Maximum zone-centre phonon frequency without LO shift and volume per atom in crystals of space group Ama2, calculated values

This table covers 10 crystals of space group Ama2. It shows the maximum zone-centre phonon frequency without LO shift and volume per atom of each. The values were computed with MACE-MPA-0, using MACE.

```
crystal     max. phonon at Γ, no LO shift (cm⁻¹)  volume per atom (Å³)
VMnBe                                        610                  10.7
MgCuO2                                       559                  12.6
SiGe                                         396                  21.7
ZnCu2GeS4                                    351                  19.3
MgMn2Ir                                      349                  14.6
Ga4Sb2AsP                                    342                  25.6
Fe3RuW2                                      319                  12.8
Ag2GePbSe4                                   237                  25.8
Ag2GePbTe4                                   197                  32.0
SnPb2Te4                                     164                  37.7
```

The largest volume per atom belongs to SnPb2Te4, with 37.7 Å³. The smallest belongs to VMnBe, with 10.7 Å³. The volume per atom mostly falls as the maximum zone-centre phonon frequency without LO shift grows. A few crystals may break this pattern. SiGe and Fe3RuW2 go against this tendency. SiGe has the higher maximum zone-centre phonon frequency without LO shift, 396 cm⁻¹ against 319 cm⁻¹. Yet its volume per atom is larger, 21.7 Å³ against 12.8 Å³.